The table lists the maximum atomic spin moment and maximum gap near the Fermi level of 13 point defects in crystals that contain calcium, all calculated with HSE06 in VASP. Structures used here come from earlier relaxations with PBEsol.

```
crystal,crystal structure,defect,max. spin moment of an atom (μB),max. gap near the Fermi level (eV)
CaCdMo2O8,I-4,"Ta-doped, cell of 24 atoms",0.2,3.5
Na3CaYSe4,P-43m,"Pb-doped, cell of 36 atoms",0.1,2.7
Ca2Mn3O8,C2/m,"Cr-doped, cell of 26 atoms",3.0,2.8
CaF2,fluorite,"Gd-doped, cell of 24 atoms",7.3,8.6
CaSO4,P6_222,"S vacancy, cell of 35 atoms",0.8,3.0
CaV2O6,C2/m,"Ti-doped, cell of 27 atoms",0.5,2.7
Na3Ca2LiI2N2,Fmmm,"Sb-doped, cell of 30 atoms",0.2,1.2
CaVO2,C2/m,"Ti-doped, cell of 32 atoms",2.5,1.5
CaMg2I6,–,"I vacancy (next to 3 Mg), sheet, cell of 26 atoms",0.0,2.7
CaMgC2O6,R-3,"Mg vacancy, cell of 39 atoms",0.2,6.5
CaFeP2O7,P-1,"O interstitial, cell of 45 atoms",4.1,1.4
Ca3SiO5,R3m,"N-doped, cell of 27 atoms",0.6,3.5
Ca2AsCl,P3m1,"Ag-doped, +1.5% biaxial strain in the (0001) plane, cell of 36 atoms",0.1,1.9
```

Across the table, the maximum atomic spin moment and the maximum gap near the Fermi level vary without a clear connection. No crystal in the table exceeds the maximum gap near the Fermi level of Gd-doped CaF2, and none falls below that of Sb-doped Na3Ca2LiI2N2.